Surface energy, electron affinity and mean nearest-neighbour distance of films with (100) faces

Listed below are 6 films with (100) faces with their surface energy, electron affinity and mean nearest-neighbour distance, as obtained from PW91 calculations in SIESTA.

| crystal | crystal structure | film | surface energy (J/m²) | electron affinity (eV) | mean nearest-neighbour distance (Å) |
|---|---|---|---|---|---|
| Na5I2Cl3(100) | C2/m | 12.3 Å | 0.266 | 2.75 | 2.7956 |
| MgZnTe2(100) | Pmn2_1 | 8.9 Å | 0.271 | 3.17 | 2.6886 |
| CuSbS2(100) | Pnma | 9.2 Å | 0.391 | 4.19 | 2.3818 |
| SnO2(100) | rutile | 4.8 Å | 1.086 | 6.36 | 2.0636 |
| MnO2(100) | rutile | 4.5 Å | 0.983 | 6.50 | 1.8247 |
| Al2O3(100) | C2/m | 5.8 Å | 0.818 | 3.02 | 1.8048 |

The electron affinity and the surface energy largely increase together: the higher the surface energy, the larger the electron affinity in most cases. One deviation is found for SnO2(100) and MnO2(100). The surface energy is 1.086 J/m² for SnO2(100) and 0.983 J/m² for MnO2(100), while the electron affinity is 6.36 eV and 6.50 eV, so the electron affinity of SnO2(100) is smaller despite its higher surface energy. The largest electron affinity in the table is found for MnO2(100) (6.50 eV), the smallest for Na5I2Cl3(100) (2.75 eV).